## Table of density, volume per atom and formation energy for crystals that contain lanthanum

The table lists 8 crystals that contain lanthanum. For each, it gives the density, volume per atom and formation energy. All values were calculated with PBE in VASP 6.6.1.

```
crystal             density (g/cm³)  volume per atom (Å³)  formation energy (eV/atom)
LaIrPb2O6 (R-3)                 9.0                  15.5                      -1.553
La2HfSe2N2 (P-6m2)              7.1                  21.6                      -1.277
La3CoBr3 (Pm-3m)                5.4                  31.5                      -1.199
La2Ru2I (P6_3/mmc)              6.9                  29.2                      -0.646
La2CuO4 (Cmce)                  6.9                  14.0                      -2.599
RbLaRu2O6 (P4/mmm)              6.9                  12.6                      -1.690
Li2LaGa (Heusler)               4.5                  20.5                      -0.276
LaNiAg (P-6m2)                  7.5                  22.5                      -0.229
```

The top value of the volume per atom belongs to La3CoBr3: 31.5 Å³. The bottom value belongs to RbLaRu2O6: 12.6 Å³. There is a trend here. Where the volume per atom is larger, the formation energy is mostly higher as well. La3CoBr3 and Li2LaGa break this trend. La3CoBr3 has the larger volume per atom of the two, 31.5 Å³ against 20.5 Å³. Yet its formation energy is lower: -1.199 eV/atom against -0.276 eV/atom. Group the crystals by whether they contain oxygen. The 3 that do average 14.0 Å³ in volume per atom. The others average 25.1 Å³. Expect slightly low densities from PBE. The reason is that its volumes are usually slightly too large.